**Results for crystals that contain antimony, density of states near the Fermi level, longitudinal speed of sound, Poisson's ratio and Debye temperature**

The table below lists the density of states near the Fermi level, longitudinal speed of sound, Poisson's ratio and Debye temperature of 6 crystals that contain antimony, all calculated with PBEsol in VASP 6.6.1.

```
crystal             DOS within 0.2 eV of the Fermi level (states/eV per atom)  longitudinal speed of sound (km/s)  Poisson's ratio  elastic Debye temperature (K)
Ga2BSbAs2 (I-4m2)                                                         0.1                                4.89             0.26                         331.44
AlInSbP (R3m)                                                             0.1                                4.68             0.28                         283.47
Mg2Sb (I4/mmm)                                                            0.3                                4.14             0.36                         229.45
Al2SbAs (Pmm2)                                                            0.3                                5.14             0.27                         322.42
Ru3Sb (Pmmn)                                                              1.0                                5.52             0.36                         347.60
Ru3Sb (Cu3Au type)                                                        1.7                                5.49             0.37                         341.74
```

As a rough rule in this table, the density of states near the Fermi level is higher for crystals whose Poisson's ratio is higher, although not every pair follows it. This does not hold for AlInSbP and Al2SbAs: the Poisson's ratio of AlInSbP is higher (0.28 compared with 0.27), but its density of states near the Fermi level is lower, 0.1 states/eV per atom against 0.3 states/eV per atom.